A table of maximum gap near the Fermi level, distance to the site's neighbours and change in volume per atom for point defects in crystals that contain tin

The table lists the calculated maximum gap near the Fermi level, distance to the site's neighbours and change in volume per atom of 8 point defects in crystals that contain tin, obtained at the PBEsol level with GPAW.

```
crystal	crystal structure	defect	max. gap near the Fermi level (eV)	mean distance to neighbours (Å)	change in volume (%)
Sn2S3	Pnma	12.5% Bi	0.29	2.7572	1.93
GeSnSe4	I-4	20% Al	1.10	2.4066	-4.10
SnO2	rutile	25% N, +3% biaxial strain in the (001) plane	0.37	2.1156	1.99
CdCu2SnTe4	I-42m	Ag-doped, cell of 32 atoms	0.32	2.7103	1.30
Si3Ge5Sn2	C2	Sb-doped, cell of 30 atoms	0.31	2.6538	2.80
GeSnO4	P-42_1m	Ta-doped, cell of 24 atoms	1.28	2.0059	1.15
Ge3Sn3N8	R-3m	Al-doped, cell of 28 atoms	0.76	2.0422	-2.55
SnS2	Fd-3m	25% Al	0.74	2.4227	-5.61
```

At one end of the range was Sn2S3 with 12.5% Bi, with a distance to the site's neighbours of 2.7572 Å. At the other was Ta-doped GeSnO4, with 2.0059 Å. Broadly, the crystals with the larger maximum gaps near the Fermi level were those with the smaller distances to the site's neighbours. The tendency did not hold for GeSnSe4 with 20% Al and SnO2 with 25% N. Although GeSnSe4 with 20% Al had the larger maximum gap near the Fermi level, 1.10 eV against 0.37 eV, its distance to the site's neighbours was larger (2.4066 Å against 2.1156 Å).